Below are minimum direct gap, basal-plane lattice thermal conductivity at 300 K and longitudinal speed of sound of 7 crystals of space group R3m. All values come from PBEsol calculations run in VASP.

| crystal | minimum direct gap (eV) | basal-plane lattice thermal conductivity at 300 K (W/(m K)) | longitudinal speed of sound (km/s) |
|---|---|---|---|
| InSiP | 0.784 | 35.5 | 5.5 |
| GaAl3As4 | 1.153 | 40.9 | 5.5 |
| Al4As3P | 1.997 | 52.4 | 6.2 |
| YScIn2N4 | 1.352 | 8.0 | 6.9 |
| Al4Sb3P | 0.249 | 22.0 | 5.1 |
| Y2ScGaN4 | 1.300 | 4.3 | 7.0 |
| AlN | 4.087 | 228.8 | 10.6 |

Crystals with a higher longitudinal speed of sound mostly have a larger minimum direct gap. Y2ScGaN4 and Al4As3P run against this: Y2ScGaN4 has the higher longitudinal speed of sound (7.0 km/s against 6.2 km/s), yet its minimum direct gap is smaller, 1.300 eV against 1.997 eV. The 3 crystals that contain nitrogen have a mean longitudinal speed of sound of 8.2 km/s. The others average 5.6 km/s.